For 9 hydrogen interstitials in crystals that contain oxygen we calculated the maximum gap near the Fermi level, defect formation energy and maximum shift of a host atom with r2SCAN, using VASP, and the results are collected in the following table.

| crystal | crystal structure | defect | max. gap near the Fermi level (eV) | defect formation energy (eV) | max. shift of a host atom (Å) |
|---|---|---|---|---|---|
| SrBi2O6 | P-31m | H interstitial, cell of 28 atoms | 1.6 | -0.714 | 0.269 |
| K3TaNb2O9 | Amm2 | H interstitial, cell of 31 atoms | 2.2 | 0.783 | 0.275 |
| TiZn2O4 | P4_322 | H interstitial, cell of 29 atoms | 2.4 | 1.322 | 0.318 |
| ScAsO4 | I4_1/amd | H interstitial, cell of 37 atoms | 2.0 | 1.366 | 0.555 |
| MgZn4O5 | Cm | H interstitial, cell of 31 atoms | 1.5 | 1.700 | 0.364 |
| Ba3HfSn2O9 | P4/mmm | H interstitial, cell of 31 atoms | 2.4 | 2.140 | 0.302 |
| LuYTa2O8 | C2 | H interstitial, cell of 25 atoms | 3.7 | 2.240 | 0.313 |
| RbLuO2 | R-3m | H interstitial, cell of 29 atoms | 3.3 | 2.654 | 0.204 |
| ZrHfO4 | I4_1/a | H interstitial, cell of 25 atoms | 4.4 | 3.138 | 0.501 |

In this table the defect formation energy and the maximum shift of a host atom are not related in any clear way. The H interstitial in ScAsO4 has the largest maximum shift of a host atom here, 0.555 Å, while the H interstitial in RbLuO2 has the smallest maximum shift of a host atom, 0.204 Å.

We treat the defects as neutral and take their energies relative to the pure elements, with which the atoms are exchanged.